Calculated here with HSE06+BSE in VASP: energy of the first bright exciton and exciton binding energy of 8 crystals of four elements, one row per crystal. Relaxation of the structures was done separately, with r2SCAN, ahead of these runs. For reference, the mean atomic mass is read off the formula rather than calculated.

| crystal | structure | first bright exciton (eV) | mean atomic mass (u) | binding energy of the lowest direct exciton (eV) |
|---|---|---|---|---|
| YScC3N6 | Cm | 2.679 | 23 | 0.8 |
| SrGa2Ge2O8 | P-3 | 4.298 | 38 | 0.8 |
| ScInC3N6 | Cm | 2.556 | 25 | 0.6 |
| MgTi2PbO6 | Pmm2 | 3.894 | 42 | 0.7 |
| Sc2TiSnO7 | Cm | 4.603 | 33 | 1.5 |
| TiZn2SnO6 | R3 | 4.108 | 39 | 0.4 |
| Y2TaNbO8 | P2 | 4.867 | 48 | 1.1 |
| LiAlC2O6 | R-3 | 5.639 | 15 | 2.9 |

Set side by side, exciton binding energy and energy of the first bright exciton mostly move in the same direction, a larger exciton binding energy going with a higher energy of the first bright exciton. An exception is YScC3N6 against TiZn2SnO6. Its exciton binding energy is larger (0.8 eV against 0.4 eV), yet its energy of the first bright exciton is lower (2.679 eV against 4.108 eV).

Whether every crystal listed here can actually be made is not settled by calculations like these, and some are known only on paper.